For 6 films that contain oxygen, the electron affinity, ionisation energy and minimum direct gap were calculated with HISS using the unnamed plane-wave code, and the results are collected in the table below. Structural relaxation was carried out separately, with r2SCAN, before the present calculations were run.

```
crystal           crystal structure    film  electron affinity (eV)  ionisation energy (eV)  minimum direct gap (eV)
BaSrCa2Sb2O(100)               I4mm   4.8 Å                    1.49                     2.7                     1.19
Cu2O(311)                     Pn-3m   6.4 Å                    3.46                     5.8                     2.40
AuO(110)                     P2_1/c  14.0 Å                    6.38                     7.1                     1.17
BiVO4(101)                   I4_1/a   9.3 Å                    3.00                     7.4                     4.45
V2O5(100)                      Pmmn   3.5 Å                    4.74                     9.5                     4.91
SiO2(101)                  P4_12_12  12.3 Å                    1.83                    10.3                     8.64
```

The ionisation energy ranges from 2.7 eV for BaSrCa2Sb2O(100) up to 10.3 eV for SiO2(101). The minimum direct gap and the ionisation energy broadly rise together: entries whose minimum direct gap is larger mostly have an ionisation energy that is higher too. BaSrCa2Sb2O(100) and AuO(110) illustrate an exception: the minimum direct gap of BaSrCa2Sb2O(100) (1.19 eV) is larger than that of AuO(110) (1.17 eV), but the ionisation energy of BaSrCa2Sb2O(100) (2.7 eV) is lower than that of AuO(110) (7.1 eV). BaSrCa2Sb2O(100) and AuO(110) are practically level in minimum direct gap, with 1.19 eV and 1.17 eV, yet their ionisation energy differs clearly, being 2.7 eV for the former and 7.1 eV for the latter.